For 19 crystals of three elements we have calculated the minimum direct gap, c/a ratio and width of the top valence band with PBEsol, using the unnamed code, and the results are collected in the following table.

```
crystal,structure,minimum direct gap (eV),c/a,top valence band width (eV)
RhAgO2,R-3m,0.72,6.08,1.07
ScTlO2,R-3m,1.11,5.95,1.48
KTlS2,R-3m,1.02,5.45,0.50
Sr3Zr2O7,I4/mmm,3.34,5.05,0.47
CuScO2,P6_3/mmc,2.33,3.52,0.60
Al3BC,P6_3/mmc,1.61,3.30,2.08
CaSnS3,R-3,1.78,2.77,0.22
TiZnO3,R3c,2.92,2.71,0.59
TaAgO3,R-3c,1.87,2.52,0.35
LaAlO3,R-3c,3.97,2.44,0.53
LaGaO3,R-3c,3.84,2.40,0.67
BiVO4,I4_1/a,2.20,2.27,0.80
GaCuSe2,chalcopyrite,0.12,1.99,1.02
ZnGeP2,chalcopyrite,1.24,1.97,1.50
CdGa2Te4,I-4,1.13,1.93,1.05
CaMg2Bi2,P-3m1,0.52,1.60,2.07
SrHfO3,I4/mcm,4.09,1.45,0.43
BaTiO3,R3m,2.62,1.23,0.98
LiTaO3,P4/mbm,2.72,0.73,0.99
```

The c/a ratio ranges from 0.73 for LiTaO3 up to 6.08 for RhAgO2. For these crystals, knowing the c/a ratio tells us little about the minimum direct gap, since the two are not clearly related here.